Films that contain indium: surface energy and electron affinity

Calculations with LDA in the unnamed plane-wave code gave the surface energy and electron affinity of the 8 films that contain indium listed here.

| crystal | crystal structure | film | surface energy (J/m²) | electron affinity (eV) |
|---|---|---|---|---|
| GaInSbAs(11-20) | R3m | 4.3 Å | 0.43 | 3.93 |
| In4Se3(100) | Pnnm | 12.1 Å | 0.47 | 4.36 |
| In2S3(11-20) | R-3 | 12.9 Å | 0.50 | 5.72 |
| InP(10-10) | wurtzite | 3.6 Å | 0.58 | 3.75 |
| Ga2In3As2P3(010) | Imm2 | 6.1 Å | 0.83 | 5.08 |
| YSc2In2N5(010) | Imm2 | 4.6 Å | 1.10 | 3.12 |
| ScInO3(11-20) | R-3 | 10.7 Å | 1.65 | 4.53 |
| Al2GaInN4(100) | I-4 | 4.5 Å | 2.45 | 3.77 |

At 5.72 eV, In2S3(11-20) showed the largest electron affinity of the table. YSc2In2N5(010) showed the smallest electron affinity, at 3.12 eV. No clear relation between surface energy and electron affinity was seen in this table.